Table of change in volume per atom and density of states near the Fermi level for point defects in crystals that contain sulfur

The following table holds calculated change in volume per atom and density of states near the Fermi level for 9 point defects in crystals that contain sulfur. The calculations used PBE and were run in GPAW.

```json
[
  {"crystal": "Cd2SeS", "crystal structure": "R-3m", "defect": "14.3% Br", "change in volume (%)": 1.04, "DOS within 0.4 eV of the Fermi level (states/eV per atom)": 0.08},
  {"crystal": "Cd3Se2S", "crystal structure": "P-3m1", "defect": "Al-doped, cell of 24 atoms", "change in volume (%)": -1.28, "DOS within 0.4 eV of the Fermi level (states/eV per atom)": 0.08},
  {"crystal": "Hf3As2S3", "crystal structure": "P-62m", "defect": "Ge-doped, cell of 24 atoms", "change in volume (%)": -0.09, "DOS within 0.4 eV of the Fermi level (states/eV per atom)": 0.23},
  {"crystal": "NaLiMn2S4", "crystal structure": "Pmm2", "defect": "25% As", "change in volume (%)": 6.32, "DOS within 0.4 eV of the Fermi level (states/eV per atom)": 0.29},
  {"crystal": "Hf2CS", "crystal structure": "R-3m", "defect": "Br-doped, cell of 28 atoms", "change in volume (%)": 1.73, "DOS within 0.4 eV of the Fermi level (states/eV per atom)": 0.33},
  {"crystal": "Cu2SeS", "crystal structure": "P3m1", "defect": "16.7% Sb", "change in volume (%)": 0.61, "DOS within 0.4 eV of the Fermi level (states/eV per atom)": 0.35},
  {"crystal": "Cu3SbS4", "crystal structure": "I-42m", "defect": "8.33% Zn", "change in volume (%)": 1.21, "DOS within 0.4 eV of the Fermi level (states/eV per atom)": 0.38},
  {"crystal": "Ti3SeS2", "crystal structure": "P-6m2", "defect": "8.33% V", "change in volume (%)": -0.80, "DOS within 0.4 eV of the Fermi level (states/eV per atom)": 0.42},
  {"crystal": "Ni3Sn2S2", "crystal structure": "R-3m", "defect": "25% P", "change in volume (%)": -1.71, "DOS within 0.4 eV of the Fermi level (states/eV per atom)": 0.55}
]
```

In this table, the change in volume per atom and the density of states near the Fermi level are not related in any clear way.